## Ionisation energy, electron affinity and band gap of sheets that contain gallium

Listed below are 10 sheets that contain gallium with their ionisation energy, electron affinity and band gap, as calculated with HSE06@PBE in GPAW. Structural relaxation had been carried out earlier with a different method, r2SCAN+D3(BJ).

```
crystal                        form  ionisation energy (eV)  electron affinity (eV)  band gap (eV)
Ga2In4TeSe5                2 layers                   5.841                   4.278            1.6
GaIn2Se3                   2 layers                   5.966                   4.090            1.9
GaTeCl                     2 layers                   7.007                   3.922            3.1
Ga3In3Se4S2            single layer                   6.333                   3.914            2.4
Ga3InSe4                   2 layers                   5.973                   3.913            2.1
Ga4TeSe3                   2 layers                   5.808                   3.788            2.0
GaIn3Te4               single layer                   5.742                   3.736            2.0
GaSe                       4 layers                   5.616                   3.632            2.0
GaS          turned 180°, S over Ga                   6.436                   3.596            2.8
AlGaTe2                    2 layers                   5.520                   3.539            2.0
```

The largest band gap was calculated for GaTeCl, at 3.1 eV, and the smallest band gap for Ga2In4TeSe5, at 1.6 eV. The table showed a tendency for crystals of higher ionisation energy to have a larger band gap. An exception was Ga2In4TeSe5: its ionisation energy of 5.841 eV was higher than the 5.520 eV of AlGaTe2, yet its band gap, 1.6 eV, was smaller than that of AlGaTe2, 2.0 eV. For the 6 crystals that contain selenium, the mean band gap came to 2.0 eV. The remaining crystals averaged 2.5 eV.